### Crystals of space group P3m1, mean nearest-neighbour distance and density

I calculated the mean nearest-neighbour distance and density of 10 crystals of space group P3m1 with PBEsol in GPAW, and the table below lists the results. The column with mean atomic mass is taken from the formula, not from any calculation.

| crystal | mean atomic mass (u) | mean nearest-neighbour distance (Å) | density (g/cm³) |
|---|---|---|---|
| Ta3Mo3Si2C4 | 78 | 2.2276 | 10.631 |
| InBAsP | 58 | 2.1475 | 5.052 |
| Hg6Te5Se | 160 | 2.7791 | 7.911 |
| Ga5SbAs6 | 77 | 2.4869 | 5.190 |
| SnPb3C4 | 99 | 2.2338 | 9.328 |
| YAuSe2 | 111 | 2.6740 | 7.081 |
| Ti2NbVCr2N6 | 36 | 2.0680 | 6.487 |
| Zn2AsBr | 71 | 2.4322 | 4.765 |
| CaInAs | 77 | 2.8012 | 4.774 |
| Zn2CdO3 | 49 | 1.9922 | 6.157 |

As a rule, a higher mean atomic mass goes with a larger mean nearest-neighbour distance in this table. SnPb3C4 does not fit this: its mean atomic mass is higher than that of CaInAs (99 u against 77 u), yet its mean nearest-neighbour distance is smaller (2.2338 Å against 2.8012 Å). Ta3Mo3Si2C4 and Zn2AsBr likewise break the pattern. Of the two, Ta3Mo3Si2C4 has the higher mean atomic mass, 78 u against 71 u for Zn2AsBr. Even so, the mean nearest-neighbour distance I obtained for Ta3Mo3Si2C4, 2.2276 Å, is smaller than the 2.4322 Å of Zn2AsBr.